## Change in volume per atom and density of states near the Fermi level of point defects in crystals that contain aluminium

For 8 point defects in crystals that contain aluminium, the table gives the change in volume per atom and density of states near the Fermi level as calculated with revTPSS in VASP.

```
crystal	crystal structure	defect	change in volume (%)	DOS within 0.4 eV of the Fermi level (states/eV per atom)
Al6Cu2Pt	P-3m1	16.7% Si	-2.1	0.28
Zr3TaAl2C2	P3m1	O-doped, cell of 32 atoms	-1.1	0.36
MnAlGe	P4/nmm	25% Si	-1.4	0.43
AlCu2Ag2	R3m	25% Si	-0.6	0.29
TaNbAl6	P4/mmm	16.7% Zn	-0.8	0.30
Al2Ga4P3N3	Cm	16.7% C	0.0	0.11
Sc3AlC	Pm-3m	25% Ga	-0.6	0.32
TiTaAl4	Amm2	Sn-doped, cell of 36 atoms	1.2	0.45
```

In this table, density of states near the Fermi level and change in volume per atom show no clear relation. Of all crystals in the table, Sn-doped TiTaAl4 has the largest change in volume per atom (1.2 %) and Al6Cu2Pt with 16.7% Si the smallest (-2.1 %).